**Values of band gaps for crystals of two elements**

Here 6 crystals of two elements are listed with band gaps. These values were calculated in GPAW with GLLB-SC. These calculations start from structures relaxed with PBEsol. The mean atomic mass is not a calculated result. It follows from the formula.

| crystal | structure | mean atomic mass (u) | band gap (eV) |
|---|---|---|---|
| CO2 | P4_12_12 | 15 | 10.48 |
| Sc2O3 | R3m | 28 | 5.94 |
| ScN | zinc blende | 29 | 4.74 |
| CuCl | zinc blende | 49 | 2.58 |
| RuS2 | Pa-3 | 55 | 1.53 |
| TlBr | rock salt | 142 | 3.59 |

The band gap is largest for CO2 (10.48 eV). It is smallest for RuS2 (1.53 eV). The mean atomic mass and the band gap tend to move in opposite directions in this table. One exception is TlBr. Its mean atomic mass of 142 u exceeds the 49 u of CuCl. Its band gap, 3.59 eV, is nevertheless larger than the 2.58 eV of CuCl.